The table below lists the bulk modulus, minimum optical phonon frequency, density and shear modulus of 11 crystals of three elements, all calculated with PET-OMAD-S in UPET 0.3.1.

```
crystal     structure  bulk modulus (GPa)  min. optical phonon at Γ (cm⁻¹)  density (g/cm³)  shear modulus (GPa)
Sr10Si3Ge3       F222                24.6                             16.6             3.90                   16
Ga4InP5          Imm2                75.2                             60.4             4.32                   40
Si4Ge5Sn           Cm                70.0                             52.7             4.39                   38
Ga2InP3          P3m1                71.8                             50.5             4.40                   37
YTaSe4           P2/c                64.6                             49.4             6.70                   23
PdSiGe           P31m               109.4                             67.4             7.14                   38
Tl2SnSe3          P-1                16.6                             16.6             7.22                    5
TiMo3N4          C2/m               320.2                            172.4             8.38                  200
HfTiN2           C2/m               264.2                            126.0            10.14                  150
ZrTaN2           Pmma               273.7                            112.1            11.32                  157
TaWGe4           Cmmm               167.7                            117.4            11.79                  119
```

The highest density in the table is that of TaWGe4, at 11.79 g/cm³. At the other end stands Sr10Si3Ge3, with 3.90 g/cm³. Crystals with a higher minimum optical phonon frequency mostly have a higher density as well.

Check Ga4InP5 and Tl2SnSe3 for yourself. Ga4InP5 has the higher minimum optical phonon frequency (60.4 cm⁻¹, against 16.6 cm⁻¹ for Tl2SnSe3), yet its density (4.32 g/cm³) is lower than that of Tl2SnSe3 (7.22 g/cm³). A mean density of 9.95 g/cm³ is found for the 3 crystals that contain nitrogen, and one of 6.23 g/cm³ for the rest.